We calculated the maximum atomic spin moments of 14 crystals of three elements. The calculations used PBE and were run in PySCF. The formula alone gives the mean atomic mass. No calculation was needed for it.

| crystal | structure | mean atomic mass (u) | max. spin moment of an atom (μB) |
|---|---|---|---|
| PdRu4Si | P-6m2 | 89.80 | 0.71 |
| TiCo2Bi | Heusler | 93.68 | 1.08 |
| TaVTe8 | P422 | 125.27 | 1.08 |
| TiCo2Sn | Heusler | 71.11 | 1.09 |
| KVH3 | cubic perovskite | 18.61 | 3.35 |
| MnZnNi2 | Pmmm | 59.43 | 3.69 |
| DyPdBi | half-Heusler | 159.30 | 5.02 |
| EuPd2Ge2 | P4/nmm | 102.01 | 7.00 |
| EuPbS2 | R-3m | 105.82 | 7.03 |
| EuSiN2 | P3m1 | 52.01 | 7.04 |
| GdInAu | P-62m | 156.35 | 7.11 |
| GdCuSn | P6_3mc | 113.17 | 7.17 |
| Li2GdIn | Heusler | 71.49 | 7.23 |
| GdCuSb | P6_3/mmc | 114.19 | 7.45 |

Here the maximum atomic spin moment and the mean atomic mass seem unrelated. Neither tracks the other in a clear way.